We ran r2SCAN+rVV10 calculations in VASP for 8 point defects in crystals that contain zinc. The table shows the resulting maximum gap near the Fermi level, change in volume per atom and distance to the site's neighbours.

```
crystal      crystal structure                                           defect  max. gap near the Fermi level (eV)  change in volume (%)  mean distance to neighbours (Å)
ZnCdHgS3                    C2                       Ga-doped, cell of 24 atoms                                0.79                  -0.3                             2.32
Mg2ZnCd3Te6               C222                                         16.7% Sb                                1.55                  -0.4                             2.74
ZnSiN2                  Pna2_1                                           25% Ga                                3.28                   3.3                             1.92
MgZnO2                      Cm  25% La, −2% biaxial strain in the (10-10) plane                                1.72                   8.7                             2.25
Mg3Zn5O8                    Pm                        F-doped, cell of 32 atoms                                1.92                   2.0                             2.16
MgZnSe2                   P3m1                                           25% Ga                                1.58                   0.6                             2.56
Zn3Cd2S5                   R3m                       Cu-doped, cell of 30 atoms                                1.65                  -0.9                             2.31
ZnPbS2                     R3m                       Br-doped, cell of 28 atoms                                1.22                   2.0                             2.70
```

In this table, the distance to the site's neighbours tends to drop as the maximum gap near the Fermi level rises. Mg2ZnCd3Te6 with 16.7% Sb and Ga-doped ZnCdHgS3 go against this tendency. Mg2ZnCd3Te6 with 16.7% Sb has the larger maximum gap near the Fermi level (1.55 eV against 0.79 eV), but its distance to the site's neighbours is larger (2.74 Å against 2.32 Å). 3 crystals in the table contain sulfur. Their mean maximum gap near the Fermi level is 1.22 eV, compared with 2.01 eV for the remaining ones. Of all entries, ZnSiN2 with 25% Ga has the largest maximum gap near the Fermi level, 3.28 eV. Ga-doped ZnCdHgS3 has the smallest one, 0.79 eV.